The table lists density and volume per atom for 9 crystals that contain mercury. All values were calculated with vdW-DF-cx in VASP 6.6.1.

| crystal | density (g/cm³) | volume per atom (Å³) |
|---|---|---|
| HgPbTe2 (P-4m2) | 6.745 | 40.81 |
| Hg2PbP2 (P-4m2) | 9.641 | 23.09 |
| HgPbS2 (P-4m2) | 6.476 | 30.25 |
| Hg2TeSe (P4/mmm) | 9.903 | 25.48 |
| HgSe (zinc blende) | 7.889 | 29.42 |
| HgPbSe2 (P-4m2) | 6.871 | 34.18 |
| HgTe (zinc blende) | 7.779 | 35.03 |
| ZrHg3 (Cu3Au type) | 13.692 | 21.01 |
| HgCdSe2 (P-4m2) | 6.740 | 29.01 |

The volume per atom and the density tend to move in opposite directions. Crystals with a larger volume per atom mostly have a lower density. Compare HgTe with HgCdSe2. The volume per atom of HgTe is larger, at 35.03 Å³ against 29.01 Å³. The density of HgTe is higher, at 7.779 g/cm³ against 6.740 g/cm³. This breaks the trend. HgTe is the denser crystal. Its volume per atom is larger than that of HgCdSe2. The cause is atomic mass. HgTe averages 164 u per atom, HgCdSe2 only 118 u. Density follows from mean atomic mass over volume per atom.